**Crystals with the Heusler structure that contain silver: Drude plasma energy, Poisson's ratio and product of resistivity and mean free path**

This table holds Drude plasma energy, Poisson's ratio and product of resistivity and mean free path of 7 crystals with the Heusler structure that contain silver. None of it is measured. I calculated everything with PBE in VASP. The mean atomic mass follows from the formula alone.

| crystal | Drude plasma energy (eV) | mean atomic mass (u) | Poisson's ratio | resistivity × mean free path (×10⁻¹⁶ Ω m²) |
|---|---|---|---|---|
| Ni2AgSn | 6.376 | 86.0 | 0.3928 | 7.72 |
| Zn2AgAu | 8.955 | 108.9 | 0.4045 | 8.70 |
| MgCdAg2 | 8.493 | 88.1 | 0.3661 | 9.45 |
| TiGa2Ag | 4.493 | 73.8 | 0.4232 | 10.28 |
| TiCu2Ag | 4.090 | 70.7 | 0.3641 | 10.75 |
| Sc2CuAg | 4.732 | 65.3 | 0.3263 | 10.77 |
| MgAlAg2 | 7.461 | 66.8 | 0.3352 | 11.61 |

The mean atomic mass and the Poisson's ratio tend to rise together in this table. MgCdAg2 and TiGa2Ag go against this. MgCdAg2 has the higher mean atomic mass (88.1 u against 73.8 u), yet its Poisson's ratio is lower: 0.3661 against 0.4232.